We look at 10 crystals of two elements. The table gives their Fermi velocity and density of states near the Fermi level. The values were calculated in VASP with SCAN. All structures were first relaxed. This was done with PBE. The mean atomic mass does not come from the calculations. It is found from the formula alone.

| crystal | mean Fermi velocity (×10⁵ m/s) | mean atomic mass (u) | DOS within 0.2 eV of the Fermi level (states/eV per atom) |
|---|---|---|---|
| Si3C (R3m) | 6.5 | 24 | 0.16 |
| CoSi2 (CdI2 type) | 4.5 | 38 | 0.52 |
| CrSi (P6_3/mmc) | 2.7 | 40 | 0.31 |
| RuSi2 (fluorite) | 5.8 | 52 | 0.72 |
| Si2Sn (antifluorite) | 11.4 | 58 | 0.57 |
| TiAs (rock salt) | 4.6 | 61 | 0.76 |
| TiMo (Cmmm) | 4.5 | 72 | 1.14 |
| SiSn (CsCl type) | 13.9 | 73 | 0.52 |
| NbRh3 (Cu3Au type) | 5.5 | 100 | 0.50 |
| LuTe (NiAs type) | 4.0 | 151 | 0.79 |

Of all the crystals, SiSn has the highest Fermi velocity. It is 13.9 ×10⁵ m/s. At the other end stands CrSi, with 2.7 ×10⁵ m/s. Is the Fermi velocity related to the density of states near the Fermi level here? The table shows no clear link.